### Calculated elastic constant C12, shear modulus and volume per atom of crystals of space group P4/mmm

The elastic constant C12, shear modulus and volume per atom of 8 crystals of space group P4/mmm were computed with MACE-MPA-0. MACE was used for all runs, and the table shows the results.

```json
[
  {"crystal": "LuAl2BiO6", "C12 (GPa)": 127.7, "shear modulus (GPa)": 116.0, "volume per atom (Å³)": 10.444},
  {"crystal": "HfVN2", "C12 (GPa)": 177.5, "shear modulus (GPa)": 106.0, "volume per atom (Å³)": 10.483},
  {"crystal": "Mg2ZnGeO4", "C12 (GPa)": 111.5, "shear modulus (GPa)": 50.0, "volume per atom (Å³)": 10.955},
  {"crystal": "Sr2InPO6", "C12 (GPa)": 77.7, "shear modulus (GPa)": 76.3, "volume per atom (Å³)": 12.645},
  {"crystal": "Sr2HfMnO6", "C12 (GPa)": 74.7, "shear modulus (GPa)": 95.4, "volume per atom (Å³)": 13.004},
  {"crystal": "Mn5CdS", "C12 (GPa)": 89.1, "shear modulus (GPa)": 37.6, "volume per atom (Å³)": 13.887},
  {"crystal": "FeAuPt2", "C12 (GPa)": 169.4, "shear modulus (GPa)": 69.6, "volume per atom (Å³)": 15.462},
  {"crystal": "La2NbCoS6", "C12 (GPa)": 75.7, "shear modulus (GPa)": 24.1, "volume per atom (Å³)": 20.426}
]
```

The shear modulus ranges from 24.1 GPa for La2NbCoS6 to 116.0 GPa for LuAl2BiO6. The volume per atom and the shear modulus tend to move in opposite directions. A larger volume per atom usually comes with a lower shear modulus. Sr2HfMnO6 and Mg2ZnGeO4 go against this. Sr2HfMnO6 has a larger volume per atom (13.004 Å³ against 10.955 Å³), yet its shear modulus is higher (95.4 GPa against 50.0 GPa).